### Computed electron affinity and ionisation energy for a set of films that contain antimony

This table summarises the electron affinity and ionisation energy of 17 films that contain antimony. Each value comes from an HSE06@PBE calculation run in GPAW. The crystal structures were relaxed beforehand with PBEsol.

```
crystal	crystal structure	film	electron affinity (eV)	ionisation energy (eV)
NaLiSb2Se4(010)	Cm	8.6 Å	4.345	5.09
Ga4Sb2AsP(010)	Cm	10.3 Å	3.908	5.09
KSbF6(001)	Fm-3m	9.0 Å	3.740	11.63
GaSb(110)	zinc blende	8.6 Å	3.721	4.77
InSb(110)	–	12 Å, Sb at the surface	3.696	4.77
Ga3SbAs2(100)	Imm2	8.2 Å	3.675	5.12
Ga2SbAs(110)	–	8 Å, Sb at the surface	3.637	4.72
Al2SbAs(11-20)	P3m1	8.4 Å	3.579	5.44
InAlSb2(11-20)	P3m1	4.5 Å	3.497	5.48
AlSb(110)	zinc blende	4.4 Å	3.475	5.45
Si15Sb2N18(0001)	–	7 Å, Sb at the surface	3.409	5.73
Li3Sb(110)	Fm-3m	6.9 Å	3.262	4.41
K3Sb(110)	Fm-3m	8.9 Å	2.486	3.12
Si6Sb2N4O3(010)	–	8 Å, Sb at the surface	2.362	4.55
LaSbO4(010)	Pbcn	19.4 Å	2.071	6.49
CsSbO2(001)	C2/c	9.4 Å	1.647	5.13
Rb3Sb(0001)	P6_3/mmc	5.6 Å	1.634	2.40
```

The electron affinity ranges from 1.634 eV for Rb3Sb(0001) to 4.345 eV for NaLiSb2Se4(010). In this table, the electron affinity and the ionisation energy show no clear relationship.